For 15 crystals of space group P2_1/m, the table gives maximum zone-centre phonon frequency without LO shift and volume per atom. The values come from MACE-MPA-0 calculations run in MACE 0.3.16.

| crystal | max. phonon at Γ, no LO shift (cm⁻¹) | volume per atom (Å³) |
|---|---|---|
| CuAg | 196.6 | 15.120 |
| Na5InGe2 | 216.8 | 28.352 |
| CoCuAg | 231.4 | 13.950 |
| HfTiS4 | 326.4 | 19.112 |
| NiPtSiGe | 327.5 | 14.557 |
| Hf2NiPtSi2 | 353.1 | 15.556 |
| Ru2SiGe | 360.9 | 14.407 |
| Ti2NiPtSi2 | 378.1 | 14.167 |
| Ta2NiPtSi2 | 395.4 | 14.254 |
| Ir2SiGe | 399.9 | 15.137 |
| TiTaSi2 | 433.4 | 14.985 |
| TiVSi2 | 437.5 | 13.822 |
| ZrHfCN | 576.4 | 12.273 |
| CoRuB2 | 581.9 | 8.855 |
| MnFeB2 | 721.5 | 7.801 |

The highest maximum zone-centre phonon frequency without LO shift in the table belongs to MnFeB2, at 721.5 cm⁻¹, and the lowest to CuAg, at 196.6 cm⁻¹. Crystals with a larger volume per atom mostly have a lower maximum zone-centre phonon frequency without LO shift.

Compare Ir2SiGe with CoCuAg. Ir2SiGe has the larger volume per atom, 15.137 Å³ against 13.950 Å³, and still its maximum zone-centre phonon frequency without LO shift of 399.9 cm⁻¹ is higher than the 231.4 cm⁻¹ of CoCuAg. Similar volumes per atom (15.120 Å³ for CuAg, 14.985 Å³ for TiTaSi2) do not bring similar maximum zone-centre phonon frequencies without LO shift here: 196.6 cm⁻¹ against 433.4 cm⁻¹.